**Crystals that contain calcium: calculated band gap and formation energy**

The table below lists the band gap and formation energy of 12 crystals that contain calcium, calculated with PBE in SIESTA. The mean atomic mass follows from the chemical formula, so it does not depend on the calculations.

| crystal | structure | band gap (eV) | mean atomic mass (u) | formation energy (eV/atom) |
|---|---|---|---|---|
| Ca2BiBr | P-6m2 | 0.317 | 92.26 | -1.3106 |
| Sr3Ca5 | I4/mmm | 0.000 | 57.91 | 0.0110 |
| Ca6MgAu | C2/m | 0.000 | 57.72 | -0.1771 |
| Ca2SbF | R-3m | 0.917 | 55.23 | -1.8247 |
| CaLaMg4 | F-43m | 0.000 | 46.03 | -0.1302 |
| CaLiAs | P-62m | 1.301 | 40.65 | -1.1201 |
| SrCaZr2O6 | P4/mmm | 3.210 | 40.61 | -3.3068 |
| SrCaZrTiO6 | F-43m | 2.377 | 36.28 | -3.3439 |
| Ca2FeSbO6 | P4/mmm | 0.000 | 35.38 | -2.0156 |
| CaAlSi | P-6m2 | 0.000 | 31.72 | -0.4188 |
| Ca2NF | R-3m | 2.001 | 28.29 | -2.2494 |
| CaMg7Si4 | P-43m | 0.290 | 26.88 | -0.1802 |

- Of the crystals in the table, 3 contain oxygen. Their mean band gap is 1.862 eV, against 0.536 eV for the others.
- The table shows a tendency for the band gap to be smaller in crystals whose formation energy is higher.
- CaLiAs and Ca2FeSbO6 run against this tendency. CaLiAs has the higher formation energy of the two (-1.1201 eV/atom and -2.0156 eV/atom), while its band gap is larger (1.301 eV and 0.000 eV).